# Crystals that contain scandium: Young's modulus, density and transverse speed of sound

Here we have calculated the Young's modulus, density and transverse speed of sound for 19 crystals that contain scandium, using MACE-MPA-0 as the method and MACE as the program, and collected the results in a table.

| crystal | Young's modulus (GPa) | density (g/cm³) | transverse speed of sound (km/s) |
|---|---|---|---|
| ScInSe3 (Cm) | 37 | 5.10 | 1.69 |
| ScInCu2S4 (P222_1) | 46 | 3.98 | 2.04 |
| ScNi2Pt3 (Cmmm) | 162 | 13.06 | 2.14 |
| ScPbO3 (cubic perovskite) | 118 | 7.04 | 2.50 |
| Sc2AlGa3P6 (P31m) | 67 | 3.11 | 2.83 |
| ScGa3In2N6 (P31m) | 140 | 5.80 | 3.05 |
| RbScHf2O6 (P4/mmm) | 182 | 6.37 | 3.35 |
| Sc4ZnCdO8 (R3m) | 130 | 4.38 | 3.37 |
| LuY2ScO6 (R3) | 182 | 5.97 | 3.43 |
| LuSc2TaO7 (C222_1) | 225 | 7.02 | 3.57 |
| ScSbO4 (Cmmm) | 215 | 5.19 | 4.02 |
| Sc10Si3Ge3 (P-62m) | 152 | 3.89 | 4.08 |
| ScAl3Ga4O12 (P1) | 200 | 4.60 | 4.10 |
| YSc2In2N5 (C2/c) | 267 | 6.21 | 4.16 |
| ScGaSi2O7 (C2) | 177 | 3.81 | 4.22 |
| Sc5In2N7 (C2/m) | 306 | 5.55 | 4.76 |
| YSc2AlN4 (R-3m) | 297 | 4.70 | 5.06 |
| Sc8AlInN10 (P-1) | 342 | 4.71 | 5.47 |
| Sc3AlN4 (C2/m) | 361 | 4.20 | 5.92 |

Knowing the transverse speed of sound of a crystal in this table does not tell us much about its density, since the two show no clear relation here. It is worth remembering that such calculations say nothing about whether each of these crystals can be produced, and a few of them exist only on paper.